Films with (11-20) faces: band gap, surface energy and mean nearest-neighbour distance

Here we turn to 12 films with (11-20) faces. Their band gap, surface energy and mean nearest-neighbour distance, as calculated with r2SCAN in the unnamed plane-wave code, are listed in the table that follows.

```
crystal,crystal structure,film,band gap (eV),surface energy (J/m²),mean nearest-neighbour distance (Å)
ZrHf(11-20),WC type,6.3 Å,0.00,1.89,3.0148
Al3Ni2(11-20),P-3m1,6.0 Å,0.00,1.87,2.3984
Si3C(11-20),R3m,9.9 Å,0.00,0.94,1.9939
ZnCdO2(11-20),P3m1,10.1 Å,0.99,0.81,1.9834
Al3InBAs5(11-20),R3m,7.9 Å,1.24,0.56,2.3403
ScCu2N2Cl(11-20),P-6m2,9.5 Å,0.00,0.56,2.0289
GaBSb2(11-20),R3m,8.0 Å,0.49,0.51,2.3557
NiTe(11-20),NiAs type,7.9 Å,0.00,0.46,2.5179
Sb(11-20),R-3m,8.7 Å,0.00,0.37,2.8537
ZnCdSe2(11-20),R3m,4.1 Å,2.54,0.29,2.4280
MgCdTe2(11-20),P3m1,4.6 Å,3.07,0.27,2.7409
Mg2CdHgTe4(11-20),P3m1,4.6 Å,2.61,0.24,2.7391
```

We can see a general tendency here: where the band gap is larger, the surface energy is mostly lower. ZnCdO2(11-20) is one case that doesn't fit. Its band gap of 0.99 eV is larger than the 0.00 eV of Sb(11-20). Its surface energy of 0.81 J/m² is higher than the 0.37 J/m² of Sb(11-20). Averaging over the 3 crystals that contain tellurium, we obtain a surface energy of 0.32 J/m², whereas the rest of the table gives 0.87 J/m².